Change in volume per atom, density of states near the Fermi level and distance to the site's neighbours, computed for point defects in crystals that contain cobalt

This table covers 7 point defects in crystals that contain cobalt. Their change in volume per atom, density of states near the Fermi level and distance to the site's neighbours were calculated with HSEsol using the unnamed plane-wave code.

```
crystal    crystal structure                      defect  change in volume (%)  DOS within 0.4 eV of the Fermi level (states/eV per atom)  mean distance to neighbours (Å)
ScZr3Co8                 R3m  Lu-doped, cell of 48 atoms                 0.466                                                      0.757                           2.8518
V3Co                   Pm-3n  Cu-doped, cell of 32 atoms                 0.601                                                      0.630                           2.5824
Hf4Co7Ge6              Im-3m  Ni-doped, cell of 34 atoms                 0.532                                                      0.362                           2.4775
CoSn2                 I4/mcm  Rh-doped, cell of 24 atoms                 1.341                                                      0.305                           2.7286
AlCo2Si2               P-3m1  Mn-doped, cell of 30 atoms                 0.569                                                      0.288                           2.4309
CoSi2               fluorite  Ti-doped, cell of 24 atoms                 3.583                                                      0.203                           2.5103
CoPtO2                  R-3m  In-doped, cell of 28 atoms                 4.225                                                      0.092                           2.0698
```

The density of states near the Fermi level and the change in volume per atom mostly move in opposite directions in this table. Cu-doped V3Co runs against this tendency: its density of states near the Fermi level of 0.630 states/eV per atom is higher than that of Ni-doped Hf4Co7Ge6 (0.362 states/eV per atom), yet its change in volume per atom, 0.601 %, is larger than the 0.532 % of Ni-doped Hf4Co7Ge6. In-doped CoPtO2 shows the largest change in volume per atom in the table (4.225 %), while Lu-doped ScZr3Co8 shows the smallest (0.466 %).